### The minimum optical phonon frequency, bulk modulus, volume per atom and transverse speed of sound of crystals of space group Cm that contain phosphorus

The table lists the calculated minimum optical phonon frequency, bulk modulus, volume per atom and transverse speed of sound of 19 crystals of space group Cm that contain phosphorus, obtained at the PET-OMat-S level with UPET.

```
crystal	min. optical phonon at Γ (cm⁻¹)	bulk modulus (GPa)	volume per atom (Å³)	transverse speed of sound (km/s)
TaNbP4	139.18	138.88	16.21	3.61
AlB4P5	138.92	126.70	13.31	6.06
NbWAs2P2	136.02	140.77	16.88	3.32
TaNb2AsP2	106.45	183.21	16.63	3.50
Al3Ga2As3P2	83.15	69.26	22.46	3.35
AlGaInP3	78.00	71.96	22.55	3.30
Al3Ga3As4P2	66.33	67.80	22.68	3.24
Al4SbAsP2	61.89	67.61	23.59	3.47
AlGa2In2P5	61.75	69.19	22.91	3.16
AlIn2As2P	59.53	57.02	26.33	2.61
Ga4SbAs2P	51.59	57.25	24.53	2.74
AlIn5P2N4	51.41	93.65	17.96	2.80
Ga4SbAsP2	50.67	60.33	23.68	2.88
Al2In3As4P	50.02	56.93	26.32	2.61
Ga5InAs2P4	47.77	65.57	22.67	3.02
In4AsP3	47.12	54.53	27.22	2.49
In5Sb2AsP2	39.37	45.67	30.86	2.19
In4SbP3	38.99	49.90	28.76	2.35
In4SbAsP2	37.09	47.27	29.64	2.23
```

Crystals with a higher minimum optical phonon frequency mostly had a higher transverse speed of sound as well. One exception was AlIn2As2P compared with Ga5InAs2P4. Its minimum optical phonon frequency was higher, at 59.53 cm⁻¹ versus 47.77 cm⁻¹, but its transverse speed of sound, at 2.61 km/s, was lower than the 3.02 km/s of Ga5InAs2P4.

Where only one element changed, moving down its group, the transverse speed of sound went down steadily: Al4SbAsP2 3.47 km/s, Ga4SbAsP2 2.88 km/s, In4SbAsP2 2.23 km/s. At one end of the range was AlB4P5, with a transverse speed of sound of 6.06 km/s. At the other was In5Sb2AsP2, with 2.19 km/s. The minimum optical phonon frequency hardly separated TaNbP4 from AlB4P5 (139.18 cm⁻¹ against 138.92 cm⁻¹). The transverse speed of sound did, at 3.61 km/s against 6.06 km/s.